Calculated maximum atomic spin moment and gap between filled and empty levels of point defects in crystals that contain tin

The maximum atomic spin moment and gap between filled and empty levels of 12 point defects in crystals that contain tin were obtained from HSE06 calculations run in VASP, and the results are tabulated here. The geometries used here came from an earlier relaxation with PBE+D3(BJ).

```
crystal    crystal structure                                                               defect  max. spin moment of an atom (μB)  gap between filled and empty levels (eV)
TiSnSeS3                P3m1                            S vacancy (site 2 of 3), cell of 23 atoms                              0.64                                      0.81
PtSnSe2S2               P3m1                                            N-doped, cell of 24 atoms                              0.62                                      0.53
SnSeS                   P3m1                                            N-doped, cell of 24 atoms                              0.59                                      0.67
Sn2Se3S                 P3m1                                            N-doped, cell of 24 atoms                              0.54                                      0.37
TiSnS4                 P-3m1  N-doped, −0.8% biaxial strain in the (0001) plane, cell of 24 atoms                              0.33                                      0.41
Sn4SeS7                   Pm                                           As-doped, cell of 24 atoms                              0.28                                      0.00
Sn2SeS3                 P3m1                                            P-doped, cell of 24 atoms                              0.24                                      0.03
Sn3Se2S4               P-3m1                                            P-doped, cell of 36 atoms                              0.23                                      0.00
Sn3SeS5                 P3m1                                            P-doped, cell of 36 atoms                              0.23                                      0.00
SnS2               CdI2 type                                           Sb-doped, cell of 27 atoms                              0.19                                      0.15
ZrSn2Se5S               P3m1                                           In-doped, cell of 36 atoms                              0.13                                      0.00
GeSnS4                  P3m1                                           In-doped, cell of 24 atoms                              0.12                                      0.00
```

Of the crystals in the table, the S vacancy in TiSnSeS3 had the largest maximum atomic spin moment, at 0.64 μB, and In-doped GeSnS4 the smallest, at 0.12 μB. The maximum atomic spin moment tended to follow the gap between filled and empty levels. Crystals whose gap between filled and empty levels was larger generally showed a larger maximum atomic spin moment. Sb-doped SnS2 and As-doped Sn4SeS7 went against this. With a gap between filled and empty levels of 0.15 eV, Sb-doped SnS2 exceeded As-doped Sn4SeS7, at 0.00 eV, yet the maximum atomic spin moment of Sb-doped SnS2 was 0.19 μB and thus smaller than the 0.28 μB of As-doped Sn4SeS7. Splitting the table into the 9 crystals that contain selenium and the rest gave mean maximum atomic spin moments of 0.39 μB and 0.21 μB.